For 9 crystals with the rock-salt structure, the elastic constant C11, elastic constant C12 and lattice parameter a were calculated with PBE using VASP, and the results are collected in the table below. The mean atomic mass requires no calculation. It is obtained from the formula of each crystal.

| crystal | mean atomic mass (u) | C11 (GPa) | C12 (GPa) | a (Å) |
|---|---|---|---|---|
| BiSe | 144.0 | 107.0 | 30 | 6.1611 |
| TiC | 29.9 | 512.6 | 119 | 4.3342 |
| LaBi | 173.9 | 116.3 | 14 | 6.6559 |
| SiC | 20.0 | 386.9 | 174 | 4.0586 |
| TiSi | 38.0 | 256.9 | 44 | 5.0919 |
| AlN | 20.5 | 422.6 | 167 | 4.0692 |
| TiGe | 60.2 | 246.6 | 42 | 5.1947 |
| TaN | 97.5 | 704.3 | 146 | 4.4205 |
| AsS | 53.5 | 117.5 | 54 | 5.3621 |

The lattice parameter a ranges from 4.0586 Å for SiC to 6.6559 Å for LaBi. A tendency can be observed for the elastic constant C12 to be lower in crystals whose lattice parameter a is larger, though not without exceptions. TaN departs from this tendency: its lattice parameter a is larger than that of TiC (4.4205 Å against 4.3342 Å), yet its elastic constant C12 is higher (146 GPa against 119 GPa). As one element is replaced by its heavier group neighbours (TiC 4.3342 Å, TiSi 5.0919 Å, TiGe 5.1947 Å), the lattice parameter a grows steadily.